# Defect formation energy, maximum shift of a host atom and maximum gap near the Fermi level for a set of point defects in crystals that contain magnesium

For 11 point defects in crystals that contain magnesium I computed defect formation energy, maximum shift of a host atom and maximum gap near the Fermi level at the rev-vdW-DF2 level in VASP. The table gives the values.

```
crystal   crystal structure                                      defect  defect formation energy (eV)  max. shift of a host atom (Å)  max. gap near the Fermi level (eV)
MgSnTeS                 R3m          S-on-Te antisite, cell of 28 atoms                        -0.720                            0.2                               0.330
MgIn2Se4               R-3m  Se vacancy (3-fold site), cell of 27 atoms                         2.239                            1.0                               0.366
MgPbO2                 P4mm  Pb vacancy (site 1 of 3), cell of 23 atoms                         3.499                            0.9                               0.743
MgSn3O4                Pmm2  Sn vacancy (site 1 of 2), cell of 31 atoms                         3.130                            0.2                               0.994
MgSnO2                   Pm  Mg vacancy (site 2 of 3), cell of 23 atoms                         4.621                            0.9                               1.105
Mg3ICl5                P31m           Cu interstitial, cell of 28 atoms                         3.486                            0.3                               1.483
MgPb3O4                P4mm  Pb vacancy (site 1 of 3), cell of 31 atoms                         4.115                            0.2                               1.748
MgCl2             CdI2 type           Cu interstitial, cell of 28 atoms                         4.048                            0.1                               2.145
MgO               rock salt                 O vacancy, cell of 31 atoms                         7.250                            0.0                               3.185
Mg3H4O5               P-3m1   H vacancy (site 1 of 2), cell of 47 atoms                         2.689                            0.4                               3.818
Mg2H2O3               P-3m1            O interstitial, cell of 29 atoms                         1.326                            1.0                               4.105
```

The maximum gap near the Fermi level and the defect formation energy do not appear to be related in any clear way here. Averaged over the 3 crystals that contain tin, the maximum gap near the Fermi level is 0.810 eV, against 2.199 eV for the remaining ones.

Here every defect is neutral, and the energies count atoms as exchanged with the pure elements.